I ran r2SCAN calculations in VASP 6.6.1 for 9 point defects in crystals that contain silicon, and the table gives the resulting maximum gap near the Fermi level, distance to the site's neighbours and change in volume per atom.

```
crystal    crystal structure                      defect  max. gap near the Fermi level (eV)  mean distance to neighbours (Å)  change in volume (%)
ZnSiAs2                I-42d  Sb-doped, cell of 32 atoms                                0.68                           2.6704                   2.8
Si                   diamond  Pb-doped, cell of 54 atoms                                0.69                           2.5599                   1.4
Si3Ge                 P2_1/m                     12.5% P                                0.27                           2.3830                  -0.6
Mg2SiGeN4                 Pc   S-doped, cell of 32 atoms                                3.14                           2.2978                   4.6
Hf2SiGeO8                I-4  In-doped, cell of 24 atoms                                4.66                           2.2709                   1.9
SiGe5N8                   Pm                      10% In                                2.15                           2.0508                   3.5
SiC3                    P3m1  In-doped, cell of 36 atoms                                1.20                           2.0354                   3.1
SiC                 wurtzite  Ge-doped, cell of 48 atoms                                2.66                           1.9576                   0.6
Cs2SiF6                Fm-3m  Ga-doped, cell of 36 atoms                                7.93                           1.8964                   1.0
```

Si3Ge with 12.5% P shows the smallest maximum gap near the Fermi level (0.27 eV), and Ga-doped Cs2SiF6 the largest (7.93 eV). Crystals with a larger distance to the site's neighbours tend to have a smaller maximum gap near the Fermi level, although the trend is not strict. This does not hold for S-doped Mg2SiGeN4 and In-doped SiC3. Although the distance to the site's neighbours of S-doped Mg2SiGeN4 is larger (2.2978 Å compared with 2.0354 Å), its maximum gap near the Fermi level is larger (3.14 eV compared with 1.20 eV).